Table of formation energy, minimum optical phonon frequency and elastic constant C44 for crystals that contain germanium

The table lists the calculated formation energy, minimum optical phonon frequency and elastic constant C44 of 12 crystals that contain germanium, obtained with PET-MAD-S 1.6 in UPET. The mean atomic mass follows from the formula and is not a calculated result.

| crystal | structure | formation energy (eV/atom) | mean atomic mass (u) | min. optical phonon at Γ (cm⁻¹) | C44 (GPa) |
|---|---|---|---|---|---|
| KNaGeF6 | F-43m | −2.97 | 27.63 | 46.00 | 17 |
| Si5Ge2C3 | I-4m2 | 0.18 | 32.17 | 100.89 | 114 |
| Si14GePb | P-42m | 0.09 | 42.06 | 71.26 | 60 |
| Si6GeSn3 | R3m | 0.14 | 59.73 | 40.71 | 33 |
| TiVGe2 | R-3m | −0.24 | 61.02 | 203.21 | 110 |
| CdGePbS4 | I-4 | −0.57 | 74.35 | 40.77 | 2 |
| CuGeAsTe | R3m | −0.05 | 84.67 | 51.96 | 25 |
| GePbP2 | I-42d | 0.08 | 85.44 | 38.20 | 18 |
| Ti2Pt2SiGe | R3m | −1.01 | 97.77 | 82.90 | 62 |
| GeSn2Te2Se | P3m1 | −0.23 | 107.37 | 43.83 | 26 |
| GeSn2Pb | P3m1 | 0.12 | 129.31 | 21.96 | 16 |
| Pt4GeSn | P-6m2 | −0.29 | 161.94 | −57.80 | 18 |

The crystals with a higher minimum optical phonon frequency mostly also have a higher elastic constant C44. Compared with Pt4GeSn, CdGePbS4 has the higher minimum optical phonon frequency (40.77 cm⁻¹ against −57.80 cm⁻¹), yet its elastic constant C44 is lower, at 2 GPa against 18 GPa. In the table, the highest elastic constant C44 belongs to Si5Ge2C3 (114 GPa) and the lowest elastic constant C44 to CdGePbS4 (2 GPa).

Where a frequency is negative, it stands for an imaginary mode, and the structure is then not stable in this form.